## Calculated static permittivity, longitudinal speed of sound and electronic permittivity for crystals of space group Pm

The table lists static permittivity, longitudinal speed of sound and electronic permittivity for 15 crystals of space group Pm. All values were calculated with PBEsol in the unnamed code.

```
crystal     static relative permittivity  longitudinal speed of sound (km/s)  electronic relative permittivity
TaNbV2O10                           46.7                               6.468                              5.65
Al4As3P                             11.3                               6.152                              9.23
In4SeS3                             19.9                               3.268                             11.34
Al5B3N8                             11.6                              11.175                              4.88
Zr2HfSi3N8                          12.0                               5.757                              6.32
YScAlGaN4                           13.2                               6.687                              6.36
Si3Ge2SnN8                          10.5                               7.504                              4.99
SiGeSnN4                            11.3                               6.678                              5.42
Al3Ga2InP6                          11.8                               6.443                              9.50
Ga7BN8                              10.6                               7.775                              5.87
Si2GeSn3N8                          11.9                               6.479                              5.54
AlGaInB5N8                          11.2                               8.986                              5.59
Y2Au2SO3                            15.6                               3.458                              6.44
Bi4IBr3O4                           26.1                               2.791                              7.12
Ca4Cl5F3                            14.2                               4.216                              3.08
```

- Static permittivity and longitudinal speed of sound tend to move in opposite directions. Where the static permittivity is higher, the longitudinal speed of sound is mostly lower.
- An example that breaks the trend is YScAlGaN4, whose static permittivity of 13.2 is higher than the 11.3 of Al4As3P, but whose longitudinal speed of sound of 6.687 km/s is higher than the 6.152 km/s of Al4As3P.
- A further case runs against the trend. TaNbV2O10 has a higher static permittivity than Ca4Cl5F3 (46.7 and 14.2). Even so, the longitudinal speed of sound of TaNbV2O10 is higher than that of Ca4Cl5F3 (6.468 km/s and 4.216 km/s).
- The highest longitudinal speed of sound is that of Al5B3N8, at 11.175 km/s. The lowest longitudinal speed of sound is that of Bi4IBr3O4, at 2.791 km/s.